# Table of density and mean nearest-neighbour distance for crystals of four elements

Below are 10 crystals of four elements. Their density and mean nearest-neighbour distance were computed at the PET-OMat-S level with UPET. Note on the mass column: it comes from the formula alone, not from the calculations.

| crystal | structure | mean atomic mass (u) | density (g/cm³) | mean nearest-neighbour distance (Å) |
|---|---|---|---|---|
| Sn2Pb3Se3S2 | Cm | 116.01 | 6.8 | 2.8931 |
| Fe3NiPdPt | Amm2 | 87.95 | 11.2 | 2.5933 |
| Ti2NbCo4Ag | P2/m | 66.53 | 8.1 | 2.4891 |
| Ga4As2PN | Amm2 | 59.21 | 5.0 | 2.2231 |
| VCuSeS | Pmm2 | 56.38 | 4.6 | 2.3270 |
| Li4CuAgSb2 | R3m | 55.34 | 5.4 | 2.7665 |
| Sr2NiMoO6 | I4/m | 42.59 | 5.6 | 2.0797 |
| ZrV5CN5 | P3m1 | 35.66 | 6.4 | 2.0785 |
| LaAl2FeO6 | I-42m | 34.47 | 5.5 | 1.9813 |
| Sc3Al2InN6 | C2 | 32.31 | 5.0 | 2.1374 |

The mean nearest-neighbour distance and the mean atomic mass go roughly hand in hand here. A larger mean nearest-neighbour distance generally comes with a higher mean atomic mass. Li4CuAgSb2 and Ti2NbCo4Ag run against this tendency. Although Li4CuAgSb2 has the larger mean nearest-neighbour distance (2.7665 Å, compared with 2.4891 Å for Ti2NbCo4Ag), its mean atomic mass of 55.34 u is lower than the 66.53 u of Ti2NbCo4Ag.